The table lists the mean nearest-neighbour distance and layer spacing of 12 sheets that contain oxygen, all calculated with r2SCAN+D3(BJ) in the unnamed code.

```
crystal	form	mean nearest-neighbour distance (Å)	layer spacing (Å)
Au2SO4	2 layers	1.6483	4.03
VMoO5	2 layers	1.7099	4.35
V2O5	2 layers	1.6840	4.38
CdSn5O6	2 layers	2.1604	4.78
MgSn5O6	2 layers	2.1210	4.85
HfW2O8	3 layers	1.7899	5.89
NbI2O	3 layers	2.3319	7.44
BiBrO	2 layers	2.6069	8.27
Ca2CuBr2O2	3 layers	2.3722	8.55
Cu2Bi2SeSO2	2 layers	2.3184	8.86
NaTiWO4	2 layers	2.0591	10.46
LuBiS2O	2 layers	2.4384	13.94
```

As a rule, though not without exceptions, a larger mean nearest-neighbour distance goes with a larger layer spacing in this table. The tendency does not hold for NbI2O and NaTiWO4. The mean nearest-neighbour distance of NbI2O is larger (2.3319 Å against 2.0591 Å), but its layer spacing is smaller (7.44 Å against 10.46 Å). The mean nearest-neighbour distance ranges from 1.6483 Å for Au2SO4 to 2.6069 Å for BiBrO.